## Table of elastic constant C12 and formation energy for crystals that contain tantalum

For 15 crystals that contain tantalum, the elastic constant C12 and formation energy were calculated with MACE-MPA-0 in MACE 0.3.16 and are given in the table.

| crystal | structure | C12 (GPa) | formation energy (eV/atom) |
|---|---|---|---|
| Ba2TaAlO6 | Fm-3m | 119.74 | -3.14 |
| SrTaO3 | cubic perovskite | 99.90 | -3.02 |
| HfTaPb2O6 | Fm-3m | 99.04 | -2.47 |
| TaNb4CrN6 | P3m1 | 215.61 | -0.93 |
| LiTaS3 | R3c | 37.11 | -0.93 |
| Ta2Nb3CN4 | P3m1 | 262.66 | -0.89 |
| TaCrN2 | R-3m | 237.76 | -0.69 |
| Ta2P3 | P-6m2 | 77.71 | -0.68 |
| Ta5Nb5Si6 | I-4 | 140.01 | -0.67 |
| Ta4Co7Ge6 | Im-3m | 140.66 | -0.28 |
| Ta3Co7Mo3 | R3m | 166.14 | -0.18 |
| TaW6N7 | R-3 | 416.98 | -0.14 |
| TaNb2 | I4/mmm | 136.45 | 0.00 |
| TaCu3 | Cu3Au type | 124.13 | 0.35 |
| TaSnC2 | P-4m2 | 75.78 | 0.42 |

Formation energy ranges from -3.14 eV/atom for Ba2TaAlO6 to 0.42 eV/atom for TaSnC2. No clear link between elastic constant C12 and formation energy appears here. The 3 crystals that contain oxygen have a mean formation energy of -2.88 eV/atom, the others one of -0.39 eV/atom.